### Worked example: degree of spin polarisation near the Fermi level and density of crystals of four elements

Using Quantum ESPRESSO with PBE, degree of spin polarisation near the Fermi level and density were computed for 6 crystals of four elements, and these values make up the table below.

\begin{tabular}{lrrr}
\hline
crystal & structure & degree of spin polarisation (\%) & density (g/cm³) \\
\hline
RuPbSO2 & P4/mmm & 11 & 7.977 \\
TiCoNiAg & P4mm & 16 & 8.309 \\
Al3CoNiIr & P4mm & 22 & 8.621 \\
Al2CoNi2Pt & P4mm & 44 & 9.464 \\
MnCoNiPd & Pmm2 & 56 & 9.028 \\
Cu6PdRuN2 & P4/mmm & 66 & 8.783 \\
\hline
\end{tabular}

If the rows are compared pairwise, the one with the higher degree of spin polarisation near the Fermi level usually also has the higher density. Against the tendency, Cu6PdRuN2 combines a higher degree of spin polarisation near the Fermi level than Al2CoNi2Pt (66 % against 44 %) with a density that is lower (8.783 g/cm³ against 9.464 g/cm³).